Computed lattice parameter c and elastic constant C33: crystals of the CdI2 type

The table lists the lattice parameter c and elastic constant C33 of 8 crystals of the CdI2 type, as calculated with PET-MAD-S 1.6 in UPET.

| crystal | c (Å) | C33 (GPa) |
|---|---|---|
| V2C | 4.5345 | 450.9 |
| Ta2C | 4.9268 | 461.5 |
| Nb2C | 5.0163 | 332.7 |
| Cu2Ir | 6.3015 | 269.9 |
| Al2Sn | 7.1395 | 96.9 |
| Al2In | 7.2798 | 95.2 |
| Al2Pb | 7.3609 | 77.1 |
| Mg2Pb | 7.5131 | 66.7 |

The elastic constant C33 of Ta2C, 461.5 GPa, is the highest value in the table. At the other end, 66.7 GPa is obtained for Mg2Pb. When the crystals are compared by elastic constant C33, those with the higher values are mostly found to have a smaller lattice parameter c. Ta2C and V2C go against this. Although the elastic constant C33 of Ta2C (461.5 GPa) is higher than that of V2C (450.9 GPa), a larger lattice parameter c is obtained for Ta2C: 4.9268 Å against 4.5345 Å. The mean elastic constant C33 is 415.0 GPa for the 3 crystals that contain carbon and 121.2 GPa for all others. The elastic constant C33 does not follow a single direction down the group (V2C 450.9 GPa, Nb2C 332.7 GPa, Ta2C 461.5 GPa).